The table below lists the substitution energy and density of states near the Fermi level of 13 point defects in crystals that contain carbon, as calculated with r2SCAN in VASP 6.6.1.

```
crystal,crystal structure,defect,substitution energy (eV),DOS within 0.4 eV of the Fermi level (states/eV per atom)
NbC,rock salt,"Bi-doped, cell of 32 atoms",7.48,0.317
Ta3NbC4,P-6m2,"Cl-doped, cell of 32 atoms",3.08,0.364
Si4GeC,P3m1,"Bi-doped, cell of 24 atoms",2.64,0.158
Si4GeC2,R3m,"Sn-doped, cell of 42 atoms",1.89,0.179
HfTaC2,R-3m,"W-doped, cell of 28 atoms",1.73,0.268
Si3Ge2Sn2C3,P3m1,"Sb-doped, cell of 30 atoms",1.60,0.139
Si5Ge3C2,Cm,"Sb-doped, cell of 30 atoms",1.41,0.112
Nb2AlC,P6_3/mmc,"Pb-doped, cell of 32 atoms",1.26,0.359
Zr2W2C3,R3m,"P-doped, cell of 28 atoms",1.00,0.395
Si3Ge3SnC,Pmm2,"Bi-doped, cell of 32 atoms",0.75,0.132
HfWCN,P3m1,"Zr-doped, cell of 36 atoms",0.13,0.372
NbSiC2,P3m1,"Ta-doped, cell of 32 atoms",-0.13,0.243
Ge5C,I-4m2,"Al-doped, cell of 30 atoms",-2.86,0.138
```

- No clear tendency links the substitution energy with the density of states near the Fermi level in this set of crystals.
- The 6 crystals that contain germanium have a mean density of states near the Fermi level of 0.143 states/eV per atom, the others one of 0.331 states/eV per atom.
- Of the crystals in the table, P-doped Zr2W2C3 has the highest density of states near the Fermi level, at 0.395 states/eV per atom, and Sb-doped Si5Ge3C2 the lowest, at 0.112 states/eV per atom.

We treat the defects as neutral and give their energies for the exchange of atoms with the pure elements.